## Substitution energy and distance to the site's neighbours for a set of point defects in crystals that contain sulfur

Table 1 lists the substitution energy and distance to the site's neighbours of 13 point defects in crystals that contain sulfur, calculated at the SevenNet-0 level with SevenNet.

```
crystal     crystal structure                             defect  substitution energy (eV)  mean distance to neighbours (Å)
ZnS                  wurtzite         Pt-doped, cell of 36 atoms                       1.4                             2.35
Zn6TeSeS4                  R3         Ag-doped, cell of 24 atoms                       1.2                             2.59
Sn3Se4S2                    –  Fe-doped, sheet, cell of 27 atoms                       0.6                             2.37
SnS2                        –  Sb-doped, sheet, cell of 36 atoms                       1.0                             2.82
Al4Te2SeS                   –  As-doped, sheet, cell of 32 atoms                       1.0                             2.47
Zn5Se2S3                  R3m         Br-doped, cell of 30 atoms                       0.3                             2.65
Bi4Te3S3                    –  As-doped, sheet, cell of 20 atoms                       0.8                             2.85
PbS                 rock salt         As-doped, cell of 32 atoms                       1.2                             3.00
CuS                  P4_2/mmc         Li-doped, cell of 32 atoms                      -1.3                             2.45
LaCuSO                 P4/nmm         As-doped, cell of 32 atoms                       1.3                             2.41
CdPb2SeS2                P3m1         In-doped, cell of 24 atoms                       0.0                             2.81
CdSnS3                    R-3         Bi-doped, cell of 30 atoms                       0.4                             2.71
Mg2SnPb3S6               P3m1         Sb-doped, cell of 36 atoms                       1.7                             3.08
```

The substitution energy ranges from -1.3 eV for Li-doped CuS to 1.7 eV for Sb-doped Mg2SnPb3S6. For these crystals, knowing the distance to the site's neighbours gives little indication of the substitution energy. Similar distances to the site's neighbours do not guarantee similar substitution energies: As-doped Al4Te2SeS and Li-doped CuS have distances to the site's neighbours of 2.47 Å and 2.45 Å but substitution energies of 1.0 eV and -1.3 eV.

The defects are neutral, and their energies refer to atoms exchanged with the pure elements.